The table below lists the density and volume per atom of 18 crystals that contain silicon, calculated with PBEsol in GPAW. The mean atomic mass requires no calculation of the crystal, as it is fixed by the chemical formula.

| crystal | structure | mean atomic mass (u) | density (g/cm³) | volume per atom (Å³) |
|---|---|---|---|---|
| SiC | Pmma | 20 | 3.125 | 10.7 |
| MnCoSi | Pnma | 47 | 6.828 | 11.5 |
| Si6GeC5 | Pmm2 | 25 | 3.582 | 11.6 |
| NiWSi | Amm2 | 90 | 12.269 | 12.2 |
| Ni8Si5Ge3 | Cm | 52 | 6.961 | 12.3 |
| WSi2 | P6_422 | 80 | 9.945 | 13.4 |
| TiNbV2Si4 | Pmm2 | 44 | 5.235 | 14.1 |
| Ti5W3Si6Ge2 | Pmm2 | 69 | 7.767 | 14.8 |
| Pt4Si3Ge | Pm | 117 | 12.742 | 15.3 |
| Pd5Si3Ge2 | C2/m | 76 | 8.171 | 15.5 |
| Ta2WSi3 | Cmcm | 105 | 10.891 | 16.0 |
| Si3Ge2SnC2 | Pmm2 | 47 | 4.729 | 16.3 |
| ZrHf3Si4 | Pmm2 | 92 | 8.928 | 17.2 |
| ZnSiAs2 | Ama2 | 61 | 4.695 | 21.5 |
| ZnCdSi2Se6 | R3 | 71 | 5.449 | 21.6 |
| ZrSiO4 | P-3m1 | 31 | 2.248 | 22.6 |
| Y3TlSi | Pm-3m | 100 | 5.565 | 29.8 |
| SiS2 | Fd-3m | 31 | 1.323 | 38.6 |

At the two ends of the range in volume per atom are SiC, with 10.7 Å³, and SiS2, with 38.6 Å³. For the crystals listed, the density gives no reliable indication of the volume per atom. Dividing the mean atomic mass (in u) by the volume per atom (in Å³) and multiplying by 1.6605 yields the density in g/cm³.